### Computed defect formation energy and maximum shift of a host atom for a set of point defects in crystals that contain magnesium

Listed below are 12 point defects in crystals that contain magnesium and their defect formation energy and maximum shift of a host atom, each computed in the unnamed code with PBEsol.

```json
[
  {"crystal": "Mg2HfGeO6", "crystal structure": "R3", "defect": "Ge vacancy, cell of 39 atoms", "defect formation energy (eV)": 10.926, "max. shift of a host atom (Å)": 0.34},
  {"crystal": "MgTa2O6", "crystal structure": "Pmn2_1", "defect": "Mg vacancy, cell of 35 atoms", "defect formation energy (eV)": 8.108, "max. shift of a host atom (Å)": 0.20},
  {"crystal": "MgS", "crystal structure": "P6_3mc", "defect": "Mg vacancy (site 1 of 4), cell of 47 atoms", "defect formation energy (eV)": 6.253, "max. shift of a host atom (Å)": 0.08},
  {"crystal": "Mg6NiO8", "crystal structure": "Fm-3m", "defect": "Ni-on-Mg antisite, cell of 30 atoms", "defect formation energy (eV)": 4.316, "max. shift of a host atom (Å)": 0.02},
  {"crystal": "Mg2Al3GaO8", "crystal structure": "R-3m", "defect": "Ga-on-Mg antisite, cell of 28 atoms", "defect formation energy (eV)": 4.127, "max. shift of a host atom (Å)": 0.03},
  {"crystal": "Mg2AlInP2O10", "crystal structure": "P2_1", "defect": "O vacancy (site 7 of 10), cell of 31 atoms", "defect formation energy (eV)": 3.894, "max. shift of a host atom (Å)": 0.65},
  {"crystal": "MgFe4GeO8", "crystal structure": "F-43m", "defect": "O vacancy (next to 3 Fe and 1 Mg), cell of 27 atoms", "defect formation energy (eV)": 3.415, "max. shift of a host atom (Å)": 0.21},
  {"crystal": "La2MgZn3Al4", "crystal structure": "P-4m2", "defect": "Mg-on-La antisite, cell of 30 atoms", "defect formation energy (eV)": 2.715, "max. shift of a host atom (Å)": 0.07},
  {"crystal": "MgZnTe2", "crystal structure": "R3m", "defect": "Zn vacancy (site 1 of 2), cell of 31 atoms", "defect formation energy (eV)": 2.581, "max. shift of a host atom (Å)": 0.25},
  {"crystal": "Mg2SnPbSe4", "crystal structure": "Pmm2", "defect": "Se vacancy (site 3 of 4), cell of 31 atoms", "defect formation energy (eV)": 2.312, "max. shift of a host atom (Å)": 0.37},
  {"crystal": "MgZn3Se2S2", "crystal structure": "P3m1", "defect": "Zn-on-Mg antisite, cell of 32 atoms", "defect formation energy (eV)": 1.201, "max. shift of a host atom (Å)": 0.09},
  {"crystal": "LiMg14Zr", "crystal structure": "Amm2", "defect": "Mg vacancy (site 2 of 7), cell of 31 atoms", "defect formation energy (eV)": 0.943, "max. shift of a host atom (Å)": 0.07}
]
```

No tendency linking the defect formation energy to the maximum shift of a host atom could be identified from these data. The smallest maximum shift of a host atom was calculated for the Ni-on-Mg antisite in Mg6NiO8, 0.02 Å, whereas the O vacancy in Mg2AlInP2O10 reaches the largest maximum shift of a host atom in the set, 0.65 Å. Neutral defects are considered, with energies referred to the pure elements as the source and sink of atoms.